**Calculated volume per atom, density and maximum zone-centre phonon frequency without LO shift of crystals of space group P-4m2**

Calculated values of volume per atom, density and maximum zone-centre phonon frequency without LO shift for 7 crystals of space group P-4m2 follow. Method: PBE. Program: VASP.

```
crystal,volume per atom (Å³),density (g/cm³),"max. phonon at Γ, no LO shift (cm⁻¹)"
Si3Ge,21.15,3.08,477
ZrGe2Sn,30.04,4.91,224
Al2GaBiSb4,33.46,5.08,303
In4Sb3As,34.73,5.38,184
In2AsN,22.11,5.98,385
ZrHfSe4,24.08,6.73,225
Hf3NbO8,11.10,9.43,661
```

In most cases, the volume per atom is smaller where the maximum zone-centre phonon frequency without LO shift is higher. Al2GaBiSb4 has a higher maximum zone-centre phonon frequency without LO shift than ZrGe2Sn (303 cm⁻¹ against 224 cm⁻¹). Its volume per atom is nevertheless larger: 33.46 Å³ against 30.04 Å³.